Point defects in crystals that contain silicon: calculated distance to the site's neighbours and maximum atomic spin moment

Using HSE06 in the unnamed plane-wave code, we calculate the distance to the site's neighbours and maximum atomic spin moment for each of 11 point defects in crystals that contain silicon. The table shows the values.

| crystal | crystal structure | defect | mean distance to neighbours (Å) | max. spin moment of an atom (μB) |
|---|---|---|---|---|
| BeSiN2 | Pna2_1 | S-doped, cell of 64 atoms | 2.0839 | 0.100 |
| BaSi2 | Pnma | 3.12% Cl | 3.1354 | 0.118 |
| SiS2 | I-42d | Bi-doped, cell of 48 atoms | 2.5747 | 0.144 |
| MgSiN2 | Pna2_1 | Sb-doped, cell of 32 atoms | 2.3972 | 0.209 |
| Cu2HgSiTe4 | I-42m | Bi-doped, cell of 40 atoms | 3.0373 | 0.281 |
| Mg2SiO4 | P-3m1 | Bi-doped, cell of 42 atoms | 2.0826 | 0.294 |
| Si2N2O | Cmc2_1 | Cd-doped, cell of 40 atoms | 2.1197 | 0.589 |
| ZrSiO4 | I4_1/amd | C-doped, cell of 36 atoms | 1.7807 | 0.909 |
| HfSiO4 | I4_1/amd | 12.5% V | 2.1028 | 0.961 |
| SiO2 | P4_12_12 | 6.25% C | 1.8128 | 1.035 |
| Si3N4 | P6_3/m | Mn-doped, cell of 42 atoms | 1.8278 | 2.540 |

In most cases, a larger distance to the site's neighbours goes with a smaller maximum atomic spin moment. The tendency does not hold for Bi-doped Cu2HgSiTe4 and S-doped BeSiN2. Although Bi-doped Cu2HgSiTe4 has the larger distance to the site's neighbours of the two, 3.0373 Å against 2.0839 Å, its maximum atomic spin moment of 0.281 μB is larger than the 0.100 μB of S-doped BeSiN2. The tendency fails for HfSiO4 with 12.5% V and Bi-doped Mg2SiO4 too. Here HfSiO4 with 12.5% V reaches the larger distance to the site's neighbours (2.1028 Å against 2.0826 Å), and yet the maximum atomic spin moment of HfSiO4 with 12.5% V is larger than that of Bi-doped Mg2SiO4, at 0.961 μB compared with 0.294 μB. Of all entries, BaSi2 with 3.12% Cl shows the largest distance to the site's neighbours (3.1354 Å) and C-doped ZrSiO4 the smallest distance to the site's neighbours (1.7807 Å). Among the crystals that contain oxygen, 5 in all, the mean distance to the site's neighbours is 1.9797 Å. For the rest it is 2.5094 Å.